Calculated densities of states near the Fermi level of crystals of space group P4/mmm

The table below gives densities of states near the Fermi level for 10 crystals of space group P4/mmm, calculated with rVV10 using VASP 6.6.1. The atomic positions and cell shapes were taken from a prior relaxation with PBEsol. Keep in mind that the mean atomic mass is fixed by the formula alone and is not a calculated result.

```json
[
  {"crystal": "CoNiSi4", "DOS within 0.2 eV of the Fermi level (states/eV per atom)": 0.19, "mean atomic mass (u)": 38},
  {"crystal": "Sr2TiFeO6", "DOS within 0.2 eV of the Fermi level (states/eV per atom)": 0.20, "mean atomic mass (u)": 37},
  {"crystal": "Al2CuRh", "DOS within 0.2 eV of the Fermi level (states/eV per atom)": 0.30, "mean atomic mass (u)": 55},
  {"crystal": "ZrHfTi2N4", "DOS within 0.2 eV of the Fermi level (states/eV per atom)": 0.41, "mean atomic mass (u)": 53},
  {"crystal": "Mn2CdSi", "DOS within 0.2 eV of the Fermi level (states/eV per atom)": 0.54, "mean atomic mass (u)": 63},
  {"crystal": "ZrHfMo2N4", "DOS within 0.2 eV of the Fermi level (states/eV per atom)": 0.64, "mean atomic mass (u)": 65},
  {"crystal": "TiCu2Au", "DOS within 0.2 eV of the Fermi level (states/eV per atom)": 0.76, "mean atomic mass (u)": 93},
  {"crystal": "InAuPd6", "DOS within 0.2 eV of the Fermi level (states/eV per atom)": 0.91, "mean atomic mass (u)": 119},
  {"crystal": "MgAuPd6", "DOS within 0.2 eV of the Fermi level (states/eV per atom)": 1.02, "mean atomic mass (u)": 107},
  {"crystal": "CdAuPd6", "DOS within 0.2 eV of the Fermi level (states/eV per atom)": 1.02, "mean atomic mass (u)": 118}
]
```

Across the table, a higher density of states near the Fermi level tends to go with a higher mean atomic mass. MgAuPd6 and InAuPd6 are an example where the tendency fails: the density of states near the Fermi level of MgAuPd6 is higher (1.02 states/eV per atom against 0.91 states/eV per atom), and still its mean atomic mass, 107 u, is lower than the 119 u found for InAuPd6. The mean density of states near the Fermi level is 0.98 states/eV per atom among the 3 crystals that contain palladium and 0.43 states/eV per atom among the others.